For 10 films that contain phosphorus, we calculated the band gap and ionisation energy with rSCAN as implemented in GPAW. Before these calculations, the structures were relaxed with PBEsol, which is a different method.

| crystal | crystal structure | film | band gap (eV) | ionisation energy (eV) |
|---|---|---|---|---|
| BP(10-10) | wurtzite | 16.5 Å | 0.58 | 5.10 |
| Al2GaAsP2(010) | Imm2 | 17.6 Å | 1.26 | 5.62 |
| GaAlP2(100) | Pmn2_1 | 5.8 Å | 1.41 | 6.00 |
| AlGa2AsP2(11-20) | P3m1 | 7.8 Å | 1.46 | 5.69 |
| Ga4Sb2AsP(010) | Cm | 4.1 Å | 1.56 | 5.34 |
| GaInP2(11-20) | R3m | 8.0 Å | 1.58 | 5.62 |
| Al4AsP3(010) | Cm | 7.8 Å | 1.61 | 6.00 |
| AlGaInP3(11-20) | P3m1 | 7.9 Å | 1.61 | 5.77 |
| GaP(11-20) | wurtzite | 7.7 Å | 2.02 | 5.88 |
| AlP(11-20) | wurtzite | 11.6 Å | 2.14 | 6.11 |

Of all crystals listed, AlP(11-20) has the largest band gap (2.14 eV), while BP(10-10) has the smallest band gap (0.58 eV). Crystals with a larger band gap tend to have a higher ionisation energy as well. GaInP2(11-20) and GaAlP2(100) run against this tendency. GaInP2(11-20) has the larger band gap of the two (1.58 eV against 1.41 eV), yet its ionisation energy is lower (5.62 eV against 6.00 eV).